My calculations with SevenNet-0+D3(BJ) in SevenNet gave the maximum shift of a host atom, outward shift of the neighbours and defect formation energy of the 7 point defects in crystals that contain aluminium shown in the table.

| crystal | crystal structure | defect | max. shift of a host atom (Å) | mean outward shift of neighbours (Å) | defect formation energy (eV) |
|---|---|---|---|---|---|
| Ba2AlSbO6 | P4/mmm | O vacancy (next to 2 Sb), cell of 29 atoms | 0.1 | 0.0 | 3.9 |
| YAlO3 | Imma | Al-on-Y antisite, cell of 40 atoms | 0.5 | -0.3 | 3.7 |
| Al2CdS4 | I-4 | Cd vacancy, cell of 34 atoms | 0.2 | -0.2 | 3.2 |
| GaAlP2 | P-4m2 | Ga vacancy, cell of 31 atoms | 0.3 | -0.3 | 2.9 |
| AlGa10InAs2P10 | P1 | P vacancy (site 6 of 10), cell of 23 atoms | 0.4 | -0.3 | 1.5 |
| Al2Te3 | R3 | Te vacancy (site 1 of 4), cell of 29 atoms | 0.6 | -0.4 | 0.9 |
| AlGaIn2AsP3 | Amm2 | Al-on-In antisite, cell of 32 atoms | 0.2 | -0.1 | -0.8 |

Of all the crystals in the table, the O vacancy in Ba2AlSbO6 has the largest outward shift of the neighbours (0.0 Å) and the Te vacancy in Al2Te3 the smallest (-0.4 Å). The maximum shift of a host atom and the outward shift of the neighbours mostly move in opposite directions: when the maximum shift of a host atom is larger, the outward shift of the neighbours is usually smaller. The defect energies are for neutral defects, with atoms taken from or added to the pure elements.